### Crystals that contain boron, calculated volume per atom and density

Calculated values of volume per atom and density for 9 crystals that contain boron follow. Method: PBE. Program: the unnamed code. Unlike the other columns, the mean atomic mass comes from the formula alone.

```
crystal    structure  mean atomic mass (u)  volume per atom (Å³)  density (g/cm³)
Al3BP2        P4/mmm                 25.62                  27.2              1.6
Al3B2P        P6/mmm                 22.26                  21.3              1.7
Al2BAs2       I4/mmm                 42.92                  18.5              3.9
B2BiP          P-4m2                 65.39                  15.8              6.9
WSi4B         I4/mmm                 51.16                  14.6              5.8
BAs      zinc blende                 42.87                  13.9              5.1
Al3B2N5           Cm                 17.26                  12.4              2.3
B3As           Pm-3n                 26.84                   9.8              4.6
ZnBH6          Fm-3m                 10.28                   7.7              2.2
```

Density and mean atomic mass tend to rise together: a higher density mostly means a higher mean atomic mass. The tendency fails for Al3B2N5 compared with Al3BP2: density 2.3 g/cm³ against 1.6 g/cm³, yet mean atomic mass 17.26 u against 25.62 u, so its mean atomic mass is lower despite its higher density. Density is mean atomic mass over volume per atom. For Al3BP2 the volume per atom is 27.2 Å³, for Al3B2N5 only 12.4 Å³, so Al3BP2 is less dense despite its heavier atoms. The highest density belongs to B2BiP (6.9 g/cm³), the lowest density to Al3BP2 (1.6 g/cm³). The density averages 2.4 g/cm³ among the 4 crystals that contain aluminium and 4.9 g/cm³ among the others.